Crystals of space group Pm-3m that contain boron: calculated lattice parameter a and bulk modulus

Using SIESTA 5.4.2 at the PBEsol level, we calculated the lattice parameter a and bulk modulus of 7 crystals of space group Pm-3m that contain boron. The results are tabulated below. The mean atomic mass is derived from the formula alone and is included for reference.

```
crystal	a (Å)	bulk modulus (GPa)	mean atomic mass (u)
La3InB	5.265	50	108
ScZn3B	4.130	104	50
YAg3B	4.430	116	85
CaB6	4.162	149	15
SrB6	4.208	149	22
YPd3B	4.260	159	84
YRh3B	4.160	197	82
```

Of the crystals listed, La3InB has the largest lattice parameter a (5.265 Å) and ScZn3B the smallest (4.130 Å). There is a broad tendency for a larger lattice parameter a to go with a higher mean atomic mass.

For CaB6 and ScZn3B the pattern is reversed: CaB6 has the larger lattice parameter a (4.162 Å vs 4.130 Å) but the lower mean atomic mass (15 u vs 50 u). The comparison of SrB6 with YRh3B also runs counter to the trend. With 4.208 Å, SrB6 has the larger lattice parameter a (the value for YRh3B is 4.160 Å), but its mean atomic mass of 22 u is lower than the 82 u obtained for YRh3B. Although the lattice parameter a of CaB6 (4.162 Å) is close to that of YRh3B (4.160 Å), their mean atomic mass differs markedly: 15 u against 82 u.